Calculations with PBEsol, performed in VASP, provide the mean nearest-neighbour distance and density of states near the Fermi level of the 19 films with (0001) faces gathered in the following table.

```
crystal         crystal structure                     film  mean nearest-neighbour distance (Å)  DOS within 0.2 eV of the Fermi level (states/eV per atom)
VGaSb(0001)                P3_112                   11.6 Å                               2.6622                                                       0.81
Li2Ag(0001)                     –  15 Å, Ag at the surface                               2.8100                                                       0.38
CoNiRu(0001)                    –  12 Å, Ru at the surface                               2.4471                                                       1.37
Ti(0001)                      hcp                   18.3 Å                               2.7712                                                       1.35
In(0001)                 P6_3/mmc                   19.0 Å                               3.2627                                                       0.49
YAl3(0001)               P6_3/mmc                    9.1 Å                               2.8344                                                       0.68
Mg3Au(0001)                     –   8 Å, Mg at the surface                               2.7526                                                       0.38
CoRh2Si2(0001)                  –  10 Å, Co at the surface                               2.3542                                                       0.77
MgIn2(0001)                     –   7 Å, In at the surface                               2.9604                                                       0.50
TaMo4(0001)                  R-3m                    4.6 Å                               2.4492                                                       1.17
Ta2Co9Mo(0001)               R-3m                   12.3 Å                               2.4468                                                       1.35
Pb3Sb2(0001)                    –  15 Å, Sb at the surface                               3.3069                                                       0.63
TiNi3(0001)              P6_3/mmc                    6.2 Å                               2.4672                                                       1.26
ZrCu2P2(0001)               P-3m1                   18.2 Å                               2.3299                                                       0.17
Y(0001)                       hcp                   11.1 Å                               3.4294                                                       2.44
Rh3Si2(0001)                    –  10 Å, Rh at the surface                               2.3926                                                       0.54
Cu3Sn(0001)              P6_3/mmc                    8.5 Å                               2.6005                                                       0.28
TaSiGe(0001)               P3_212                    8.9 Å                               2.5907                                                       0.70
Zr(0001)                      hcp                   12.9 Å                               3.0498                                                       1.24
```

The mean nearest-neighbour distance ranges from 2.3299 Å for ZrCu2P2(0001) to 3.4294 Å for Y(0001). Within this table, the mean nearest-neighbour distance and the density of states near the Fermi level show no clear relation to each other.